Data brief on tin-doped crystals: gap between filled and empty levels, distance to the site's neighbours, change in volume per atom and substitution energy

For 7 tin-doped crystals, I give the gap between filled and empty levels, distance to the site's neighbours, change in volume per atom and substitution energy below. These are calculated values, obtained with r2SCAN+rVV10 as implemented in the unnamed code.

\begin{tabular}{lrrrrrr}
\hline
crystal & crystal structure & defect & gap between filled and empty levels (eV) & mean distance to neighbours (Å) & change in volume (\%) & substitution energy (eV) \\
\hline
ZnS & zinc blende & Sn-doped, cell of 32 atoms & 1.46 & 2.7108 & 3.59 & 2.6 \\
WTe2 & P6\_3/mmc & Sn-doped, cell of 24 atoms & 0.00 & 2.8930 & -0.54 & 2.4 \\
Al8SbAs7 & C2 & Sn-doped, cell of 32 atoms & 0.00 & 2.7010 & 1.48 & 1.9 \\
ZnSe & wurtzite & Sn-doped, cell of 36 atoms & 0.24 & 2.6107 & 1.53 & 4.1 \\
ZnTe & zinc blende & Sn-doped, cell of 32 atoms & 0.86 & 3.0116 & 3.19 & 2.0 \\
AlGa3P4 & P-43m & Sn-doped, cell of 32 atoms & 0.00 & 2.5170 & 1.31 & 2.1 \\
HgSe & P3\_221 & Sn-doped, cell of 24 atoms & 0.40 & 2.8690 & -0.54 & 0.0 \\
\hline
\end{tabular}

The change in volume per atom and the gap between filled and empty levels tend to rise together in this table. Sn-doped Al8SbAs7 and Sn-doped HgSe do not fit the tendency. With 1.48 % against -0.54 %, Sn-doped Al8SbAs7 has the larger change in volume per atom, while its gap between filled and empty levels of 0.00 eV is smaller than the 0.40 eV of Sn-doped HgSe. Mean gap between filled and empty levels: 0.85 eV for the 3 crystals that contain zinc, 0.10 eV for all others.

The defects are neutral, and their energies are for atoms exchanged with the pure elements.